This table covers 12 crystals of space group P3m1. For each one it gives the entropy at 298 K, bulk modulus and c-axis thermal expansion coefficient at 300 K. We calculated these with PET-OMAD-S, using UPET.

```json
[
  {"crystal": "HgCdTe2", "entropy at 298 K (J/(K·mol of atoms))": 52, "bulk modulus (GPa)": 39.53, "c-axis thermal expansion coefficient at 300 K (×10⁻⁶/K)": 18},
  {"crystal": "In2SbAs", "entropy at 298 K (J/(K·mol of atoms))": 43, "bulk modulus (GPa)": 45.14, "c-axis thermal expansion coefficient at 300 K (×10⁻⁶/K)": -6},
  {"crystal": "In4SbAs3", "entropy at 298 K (J/(K·mol of atoms))": 41, "bulk modulus (GPa)": 49.35, "c-axis thermal expansion coefficient at 300 K (×10⁻⁶/K)": 1},
  {"crystal": "Zn2CdTeSe2", "entropy at 298 K (J/(K·mol of atoms))": 40, "bulk modulus (GPa)": 52.71, "c-axis thermal expansion coefficient at 300 K (×10⁻⁶/K)": 8},
  {"crystal": "Mg2TeS", "entropy at 298 K (J/(K·mol of atoms))": 34, "bulk modulus (GPa)": 42.49, "c-axis thermal expansion coefficient at 300 K (×10⁻⁶/K)": 3},
  {"crystal": "Si2Sn", "entropy at 298 K (J/(K·mol of atoms))": 29, "bulk modulus (GPa)": 64.78, "c-axis thermal expansion coefficient at 300 K (×10⁻⁶/K)": 3},
  {"crystal": "ScCuS2", "entropy at 298 K (J/(K·mol of atoms))": 28, "bulk modulus (GPa)": 91.99, "c-axis thermal expansion coefficient at 300 K (×10⁻⁶/K)": 18},
  {"crystal": "Al2GaAs2P", "entropy at 298 K (J/(K·mol of atoms))": 28, "bulk modulus (GPa)": 70.91, "c-axis thermal expansion coefficient at 300 K (×10⁻⁶/K)": 3},
  {"crystal": "BaAlGeH", "entropy at 298 K (J/(K·mol of atoms))": 28, "bulk modulus (GPa)": 46.94, "c-axis thermal expansion coefficient at 300 K (×10⁻⁶/K)": 28},
  {"crystal": "Si2Ge", "entropy at 298 K (J/(K·mol of atoms))": 24, "bulk modulus (GPa)": 80.47, "c-axis thermal expansion coefficient at 300 K (×10⁻⁶/K)": 3},
  {"crystal": "ScGaInN3", "entropy at 298 K (J/(K·mol of atoms))": 21, "bulk modulus (GPa)": 194.01, "c-axis thermal expansion coefficient at 300 K (×10⁻⁶/K)": 9},
  {"crystal": "GaBPN", "entropy at 298 K (J/(K·mol of atoms))": 14, "bulk modulus (GPa)": 159.74, "c-axis thermal expansion coefficient at 300 K (×10⁻⁶/K)": 4}
]
```

In the table, the bulk modulus ranges from 39.53 GPa for HgCdTe2 to 194.01 GPa for ScGaInN3. So ScGaInN3 has the highest bulk modulus and HgCdTe2 the lowest bulk modulus. Crystals with a higher bulk modulus mostly have a lower entropy at 298 K. This is a trend, not a strict rule. Compare In4SbAs3 with Mg2TeS. The bulk modulus is higher for In4SbAs3 (49.35 GPa) than for Mg2TeS (42.49 GPa). But the entropy at 298 K of In4SbAs3 (41 J/(K·mol of atoms)) is higher than that of Mg2TeS (34 J/(K·mol of atoms)). Zn2CdTeSe2 and BaAlGeH are also an exception. Zn2CdTeSe2 has the higher bulk modulus (52.71 GPa against 46.94 GPa), but its entropy at 298 K is higher (40 J/(K·mol of atoms) against 28 J/(K·mol of atoms)).